### Effective hole mass and effective electron mass across crystals of four elements

Below you'll find effective hole mass and effective electron mass for 6 crystals of four elements. These are calculated values. I used VASP 6.6.1 with LDA+U. The structures were relaxed with r2SCAN before these calculations. The mean atomic mass is not a result of the runs. It comes from the formula.

```
crystal             hole mass (mₑ)  mean atomic mass (u)  electron mass (mₑ)
Mg3ZnTe2Se2 (C2)             0.436                    69                0.15
MgZn3Te2Se2 (C2)             0.303                    79                0.11
ZnAg2SiS4 (Pmn2_1)           0.983                    55                0.19
InCuSeS (P-4)                0.132                    72                0.05
MgZn2CdO4 (R3m)              0.758                    41                0.18
MgZnTeSe (Cc)                0.362                    74                0.13
```

There's no exception in this table. The ranking by effective electron mass matches the ranking by effective hole mass exactly. The effective hole mass ranges from 0.132 mₑ for InCuSeS to 0.983 mₑ for ZnAg2SiS4.